### Crystals of three elements: mean nearest-neighbour distance and minimum direct gap

Here we have 9 crystals of three elements, and the table gives their mean nearest-neighbour distance and minimum direct gap as we calculate them with PBEsol0 in VASP 6.6.1.

| crystal | structure | mean nearest-neighbour distance (Å) | minimum direct gap (eV) |
|---|---|---|---|
| In6AsN5 | P31m | 2.17 | 1.071 |
| Ga3InSb4 | P-43m | 2.66 | 1.141 |
| Ga3InAs4 | P-43m | 2.46 | 1.651 |
| CaSiAs2 | I-42d | 2.47 | 2.609 |
| Ga3InP4 | P-43m | 2.38 | 2.707 |
| Sc6AsN5 | P31m | 2.12 | 3.422 |
| Al6AsN5 | P31m | 1.93 | 4.775 |
| Mg2CdO3 | I4/mmm | 2.09 | 4.947 |
| Mg2ZnO3 | I4/mmm | 2.09 | 6.046 |

The table shows a clear tendency. Crystals whose mean nearest-neighbour distance is larger mostly have a minimum direct gap that is smaller. CaSiAs2 breaks this: its mean nearest-neighbour distance is 2.47 Å against 2.17 Å for In6AsN5, so it has the larger mean nearest-neighbour distance, yet its minimum direct gap of 2.609 eV is larger than the 1.071 eV of In6AsN5. Ga3InSb4 has the largest mean nearest-neighbour distance in the table, 2.66 Å, and Al6AsN5 has the smallest, 1.93 Å.